Calculated band gaps for crystals of space group P3m1

I ran LDA calculations in Elk for 10 crystals of space group P3m1, and the table gives the resulting band gaps. The geometries came from an earlier relaxation with r2SCAN+D3(BJ). The mean atomic mass did not need a calculation and simply followed from the chemical formula.

```json
[
  {"crystal": "PdTeSe", "mean atomic mass (u)": 104.33, "band gap (eV)": 0.00},
  {"crystal": "ReSnSe2S2", "mean atomic mass (u)": 87.83, "band gap (eV)": 0.00},
  {"crystal": "Mo2Se3S", "mean atomic mass (u)": 76.81, "band gap (eV)": 0.73},
  {"crystal": "W2TeSeS2", "mean atomic mass (u)": 106.40, "band gap (eV)": 0.68},
  {"crystal": "ZrSeS", "mean atomic mass (u)": 67.42, "band gap (eV)": 0.51},
  {"crystal": "TiSeS", "mean atomic mass (u)": 52.97, "band gap (eV)": 0.00},
  {"crystal": "WMoSe2S2", "mean atomic mass (u)": 83.64, "band gap (eV)": 0.78},
  {"crystal": "Mo2TeS3", "mean atomic mass (u)": 69.28, "band gap (eV)": 0.21},
  {"crystal": "WSnSe2S2", "mean atomic mass (u)": 87.44, "band gap (eV)": 0.00},
  {"crystal": "HfWSe2S2", "mean atomic mass (u)": 97.40, "band gap (eV)": 0.00}
]
```

Similar mean atomic mass did not mean similar band gap here: PdTeSe and W2TeSeS2 had 104.33 u and 106.40 u, but 0.00 eV and 0.68 eV. Plotting the band gap against the mean atomic mass for these crystals gave no clear pattern. As is usual for LDA, the calculated band gaps were likely smaller than measured ones.